### The volume per atom and density of crystals of space group R-3m

For a first look at crystals of space group R-3m, the table shows the volume per atom and density of 13 of them, as calculated with RPBE in VASP 6.6.1.

| crystal | volume per atom (Å³) | density (g/cm³) |
|---|---|---|
| Bi | 38.77 | 8.95 |
| Li | 20.80 | 0.55 |
| Pd2Bi2Te | 26.42 | 9.53 |
| Te | 33.76 | 6.28 |
| PdPt | 15.73 | 15.91 |
| B | 7.37 | 2.44 |
| P | 16.71 | 3.08 |
| BiTe | 34.87 | 8.01 |
| CaO | 14.67 | 3.17 |
| GaP | 21.62 | 3.87 |
| CuAu | 15.78 | 13.71 |
| FeAu | 15.78 | 13.30 |
| Sb | 33.17 | 6.09 |

If you compare the density with the volume per atom, no clear pattern shows up in this table. A useful rule: density equals mean atomic mass over volume per atom. If the mass is in u and the volume in Å³, a factor of 1.6605 turns the result into g/cm³.

The 3 crystals that contain bismuth have a mean volume per atom of 33.35 Å³. For the others, the mean is 19.54 Å³. Of all the crystals in the table, Bi has the largest volume per atom, 38.77 Å³, and B has the smallest, 7.37 Å³.